### Films that contain oxygen, calculated mean nearest-neighbour distance, surface energy and electron affinity

For 12 films that contain oxygen we calculated the mean nearest-neighbour distance, surface energy and electron affinity with r2SCAN in the unnamed plane-wave code. The values are set out in the following table.

<table>
<tr><th>crystal</th><th>crystal structure</th><th>film</th><th>mean nearest-neighbour distance (Å)</th><th>surface energy (J/m²)</th><th>electron affinity (eV)</th></tr>
<tr><td>NiWO4(010)</td><td>P2/c</td><td>16.9 Å</td><td>1.85</td><td>1.11</td><td>6.093</td></tr>
<tr><td>Ga2O3(001)</td><td>C2/m</td><td>11.3 Å</td><td>1.84</td><td>1.32</td><td>5.297</td></tr>
<tr><td>MgZn2CdO4(010)</td><td>Amm2</td><td>8.0 Å</td><td>1.83</td><td>2.27</td><td>5.040</td></tr>
<tr><td>TiZnO3(10-11)</td><td>R-3</td><td>8.4 Å</td><td>1.86</td><td>1.27</td><td>3.790</td></tr>
<tr><td>ZrTiO4(100)</td><td>Pmn2_1</td><td>3.9 Å</td><td>1.84</td><td>0.49</td><td>3.192</td></tr>
<tr><td>ThGeO4(110)</td><td>I4_1/amd</td><td>12.8 Å</td><td>1.85</td><td>1.19</td><td>3.161</td></tr>
<tr><td>ZrSeO(001)</td><td>P2_13</td><td>8.7 Å</td><td>2.21</td><td>1.22</td><td>3.008</td></tr>
<tr><td>MgGeO3(10-11)</td><td>R-3</td><td>16.4 Å</td><td>1.87</td><td>1.82</td><td>2.938</td></tr>
<tr><td>KSbO3(10-11)</td><td>R-3</td><td>4.5 Å</td><td>2.07</td><td>0.63</td><td>2.748</td></tr>
<tr><td>HfO2(101)</td><td>P4_2/nmc</td><td>14.6 Å</td><td>2.06</td><td>1.34</td><td>2.264</td></tr>
<tr><td>ZrO2(010)</td><td>P2_1/c</td><td>5.2 Å</td><td>1.98</td><td>2.53</td><td>1.309</td></tr>
<tr><td>Cs2O(11-20)</td><td>R-3m</td><td>10.3 Å</td><td>2.70</td><td>0.23</td><td>1.059</td></tr>
</table>

Broadly, electron affinity and mean nearest-neighbour distance move in opposite directions: where the electron affinity is larger, the mean nearest-neighbour distance is usually smaller. This does not hold for every pair. ZrSeO(001) has the larger electron affinity (3.008 eV against 1.309 eV for ZrO2(010)), yet its mean nearest-neighbour distance is larger: 2.21 Å against 1.98 Å. The electron affinity ranges from 1.059 eV for Cs2O(11-20) to 6.093 eV for NiWO4(010).